### Calculated bulk modulus, density, elastic constant C44 and shear modulus of crystals that contain arsenic

The table below lists the bulk modulus, density, elastic constant C44 and shear modulus of 12 crystals that contain arsenic, all calculated with PET-OMAD-S in UPET.

\begin{tabular}{lrrrrr}
\hline
crystal & structure & bulk modulus (GPa) & density (g/cm³) & C44 (GPa) & shear modulus (GPa) \\
\hline
Li2TaAsO6 & P4/m & 169.41 & 5.885 & 87 & 112.66 \\
BaFe2As2 & I4/mmm & 76.27 & 6.997 & 45 & 39.97 \\
Ga4SbAsP2 & I-42m & 66.12 & 4.931 & 50 & 39.30 \\
AlGa2As3 & P3m1 & 64.88 & 4.751 & 32 & 36.95 \\
Al3Ga2SbAs4 & R3m & 60.12 & 4.438 & 30 & 33.17 \\
Ga5InSbAs5 & P3m1 & 57.60 & 5.404 & 27 & 31.28 \\
In3As2P & P3m1 & 55.90 & 5.330 & 23 & 26.76 \\
In8SbAs4P3 & R3m & 55.34 & 5.332 & 23 & 26.13 \\
GaAs & rock salt & 76.05 & 6.429 & 10 & 24.22 \\
In3Sb2As & I-4m2 & 45.53 & 5.663 & 29 & 21.63 \\
Ga6As & R-3m & 43.62 & 5.023 & 21 & 21.54 \\
Cs2AgAsBr6 & Fm-3m & 26.91 & 4.863 & 9 & 10.09 \\
\hline
\end{tabular}

- The elastic constant C44 ranges from 9 GPa for Cs2AgAsBr6 to 87 GPa for Li2TaAsO6.
- Crystals with a higher shear modulus tend to have a higher elastic constant C44 as well, although the trend is not without exceptions.
- In3As2P and In3Sb2As show that the rule can fail. The shear modulus is higher for In3As2P (26.76 GPa) than for In3Sb2As (21.63 GPa), whereas the elastic constant C44 is lower for In3As2P (23 GPa) than for In3Sb2As (29 GPa).